## Computed outward shift of the neighbours, defect formation energy and maximum shift of a host atom of selenium vacancies in crystals that contain selenium

We calculated the outward shift of the neighbours, defect formation energy and maximum shift of a host atom of 8 selenium vacancies in crystals that contain selenium with r2SCAN+D3(BJ), using the unnamed plane-wave code, and collected the results in the table below.

| crystal | crystal structure | defect | mean outward shift of neighbours (Å) | defect formation energy (eV) | max. shift of a host atom (Å) |
|---|---|---|---|---|---|
| TiPt2SnSe8 | P3m1 | Se vacancy (site 1 of 8), cell of 35 atoms | 0.4 | 2.247 | 0.40 |
| ZrHf2Se6 | C2/m | Se vacancy (next to 1 Hf and 2 Zr), cell of 26 atoms | 0.3 | 3.695 | 0.36 |
| Pt5Te2Se8 | P-3m1 | Se vacancy (site 4 of 4), cell of 44 atoms | 0.0 | 2.053 | 0.15 |
| WMoSe2S2 | P3m1 | Se vacancy (site 1 of 4), cell of 35 atoms | 0.0 | 2.946 | 0.05 |
| WMo3Se8 | P-6m2 | Se vacancy (site 4 of 4), cell of 47 atoms | 0.0 | 3.267 | 0.05 |
| Bi4Te3Se3 | R3m | Se vacancy (site 1 of 3), cell of 29 atoms | -0.1 | 2.353 | 0.26 |
| AuSe | C2/m | Se vacancy (site 1 of 2), cell of 23 atoms | -0.3 | 1.622 | 0.88 |
| Bi3Se4 | R-3m | Se vacancy (6-fold site), cell of 27 atoms | -0.4 | -0.504 | 2.46 |

The data showed a general tendency for the maximum shift of a host atom to be smaller where the defect formation energy was higher. One deviation concerned the Se vacancy in ZrHf2Se6 and the Se vacancy in Pt5Te2Se8. Although the Se vacancy in ZrHf2Se6 had the higher defect formation energy, with 3.695 eV against 2.053 eV, its maximum shift of a host atom (0.36 Å) was larger than that of the Se vacancy in Pt5Te2Se8 (0.15 Å).